### Sulfur vacancies in crystals that contain sulfur: maximum shift of a host atom and maximum gap near the Fermi level

For this report, the maximum shift of a host atom and maximum gap near the Fermi level of 13 sulfur vacancies in crystals that contain sulfur were calculated with r2SCAN using the unnamed plane-wave code, and the results are collected in the following table.

| crystal | crystal structure | defect | max. shift of a host atom (Å) | max. gap near the Fermi level (eV) |
|---|---|---|---|---|
| Pb6Te2Se3S | P3m1 | S vacancy, cell of 47 atoms | 0.082 | 0.20 |
| SnPbTeS | R3m | S vacancy, cell of 27 atoms | 0.090 | 0.30 |
| Sn4Pb2Se3S3 | Pm | S vacancy (site 1 of 3), cell of 23 atoms | 0.294 | 0.53 |
| Zn3Hg2S5 | R3m | S vacancy (site 4 of 5), cell of 29 atoms | 1.506 | 0.78 |
| CrAl3Cd2S8 | R-3m | S vacancy (next to 3 Al and 1 Cd), cell of 27 atoms | 1.058 | 0.85 |
| Bi2SO2 | I4/mmm | S vacancy, cell of 24 atoms | 0.069 | 1.01 |
| LuHS | P4/nmm | S vacancy, cell of 23 atoms | 0.059 | 1.05 |
| Zn7Te4S3 | Imm2 | S vacancy (site 1 of 2), cell of 27 atoms | 0.801 | 1.08 |
| W2MoS6 | – | S vacancy (next to 3 W), sheet, cell of 26 atoms | 0.080 | 1.29 |
| BaLi2GeS4 | I-42m | S vacancy, cell of 31 atoms | 0.389 | 2.00 |
| Zn2CdS3 | I-4m2 | S vacancy (next to 4 Zn), cell of 29 atoms | 0.553 | 2.23 |
| ZnCd3S4 | P-42m | S vacancy, −0.5% biaxial strain in the (001) plane, cell of 31 atoms | 0.574 | 2.27 |
| MgZn5S6 | Cm | S vacancy (site 4 of 6), cell of 35 atoms | 0.554 | 2.60 |

At 2.60 eV, the maximum gap near the Fermi level of the S vacancy in MgZn5S6 is the largest in the table, whereas the S vacancy in Pb6Te2Se3S has the smallest maximum gap near the Fermi level, with 0.20 eV. There is no clear link between the maximum shift of a host atom and the maximum gap near the Fermi level in the data collected here. Among the 3 crystals that contain lead, the maximum gap near the Fermi level averages 0.34 eV, whereas the other crystals average 1.52 eV.